**Crystals with the wurtzite structure: density and lattice parameter a**

The 13 crystals with the wurtzite structure in the table below were treated with rVV10 in Quantum ESPRESSO 7.5, and their calculated density and lattice parameter a are listed.

| crystal | density (g/cm³) | a (Å) |
|---|---|---|
| BN | 3.40 | 2.567 |
| WN | 13.55 | 2.929 |
| MoN | 7.51 | 2.992 |
| SiC | 3.11 | 3.111 |
| GaN | 5.83 | 3.232 |
| InN | 6.53 | 3.600 |
| GaP | 3.98 | 3.887 |
| GaAs | 5.05 | 4.052 |
| AlAs | 3.54 | 4.063 |
| CdSe | 5.36 | 4.372 |
| GaSb | 5.27 | 4.386 |
| HgSe | 7.46 | 4.440 |
| GeTe | 4.65 | 5.112 |

The largest lattice parameter a in the table is that of GeTe (5.112 Å), and the smallest is that of BN (2.567 Å). The data show no consistent trend linking the lattice parameter a to the density.